What follows is a table of maximum zone-centre phonon frequency without LO shift and minimum optical phonon frequency for 16 crystals that contain silicon, computed with PBEsol in the unnamed plane-wave code. The mean atomic mass is fixed by the formula, so it is not something the calculations produced.

| crystal | structure | mean atomic mass (u) | max. phonon at Γ, no LO shift (cm⁻¹) | min. optical phonon at Γ (cm⁻¹) |
|---|---|---|---|---|
| Si2GeSnC2 | P3m1 | 45 | 789.0 | 49 |
| Co2NiSi6 | P-3m1 | 38 | 412.4 | 99 |
| Si5C7 | C2 | 19 | 961.0 | 256 |
| VW3Si6Ge2 | C2/m | 76 | 411.1 | 99 |
| Ti2CdSi | Pmmm | 59 | 313.4 | 117 |
| SnSiO4 | I4_1/amd | 35 | 977.3 | 129 |
| WMoSi3Ge | Amm2 | 73 | 415.9 | 166 |
| HfNiSi | half-Heusler | 88 | 308.4 | 246 |
| MnCoIrSi | F-43m | 84 | 289.5 | 203 |
| ZnSiSb2 | R3m | 84 | 358.5 | 42 |
| CdCu2SiO4 | Ama2 | 41 | 899.5 | -32 |
| RuSi | Pnma | 65 | 433.7 | 133 |
| SiGe | P6_3mc | 50 | 407.9 | 50 |
| CaMgSi2O6 | C2/c | 22 | 1044.2 | 110 |
| WSiO5 | I4mm | 42 | 1084.0 | -197 |
| Na2SiI5Br | I4mm | 88 | 337.7 | -37 |

Of the crystals in the table, Si5C7 has the highest minimum optical phonon frequency (256 cm⁻¹) and WSiO5 the lowest minimum optical phonon frequency (-197 cm⁻¹). If you sort the crystals by minimum optical phonon frequency, the maximum zone-centre phonon frequency without LO shift jumps around without any clear trend. The 4 crystals that contain oxygen have a mean minimum optical phonon frequency of 2 cm⁻¹, the others one of 119 cm⁻¹.

A negative number in the frequency column should be read as an imaginary frequency. Where one appears, the structure cannot be stable in this form. Keep in mind that calculations like these don't tell us whether all of these crystals can actually be made. Some of them exist only on paper.